Calculations with PBE in the unnamed plane-wave code give the change in volume per atom and distance to the site's neighbours for each of the 10 point defects in crystals that contain bismuth in the table.

```
crystal	crystal structure	defect	change in volume (%)	mean distance to neighbours (Å)
ScBiO3	R3c	Mn-doped, cell of 30 atoms	-1.3	2.0820
La4BiSb	I4mm	Si-doped, cell of 30 atoms	-0.9	3.2769
BaBiO3	C2/m	4.17% N	-0.5	2.1849
In7Ag4Bi	Amm2	3.57% Cd	-0.4	3.4364
Li2MgBi	P4/mmm	Pb-doped, cell of 32 atoms	0.0	3.1098
AgBiAsI	R3m	25% S	0.7	3.0514
Mg6BiSbAs2	Fmm2	Se-doped, cell of 50 atoms	0.8	2.8520
La3GdPt4Bi4	P-43m	Zn-doped, cell of 24 atoms	1.1	3.0572
LuScPt2Bi2	R3m	Ag-doped, cell of 24 atoms	1.3	2.9342
BiFeO3	R3c	Ge-doped, cell of 30 atoms	5.5	1.9649
```

Of the crystals in the table, Ge-doped BiFeO3 has the largest change in volume per atom (5.5 %) and Mn-doped ScBiO3 has the smallest change in volume per atom (-1.3 %). No clear connection between the distance to the site's neighbours and the change in volume per atom can be read from this table.